### Results for crystals of space group P-3m1: volume per atom, degree of spin polarisation near the Fermi level and formation energy

For 6 crystals of space group P-3m1, the volume per atom, degree of spin polarisation near the Fermi level and formation energy were calculated with PBE using GPAW, and the table gives the results.

```
crystal     volume per atom (Å³)  degree of spin polarisation (%)  formation energy (eV/atom)
NaVS2                     18.345                              100                     −1.0339
MnCo2RuSi2                11.820                               87                     −0.4547
ZrVPb2S6                  24.557                               46                     −0.7788
VMnSb2                    20.205                               37                     −0.0102
FePt5                     15.158                                3                     −0.0790
Mn3ZnTe4                  23.084                                3                     −0.0638
```

In most pairs, the crystal with the higher degree of spin polarisation near the Fermi level has the lower formation energy. The tendency fails for VMnSb2 and FePt5. Although VMnSb2 has the higher degree of spin polarisation near the Fermi level, 37 % against 3 %, its formation energy of −0.0102 eV/atom is higher than the −0.0790 eV/atom of FePt5.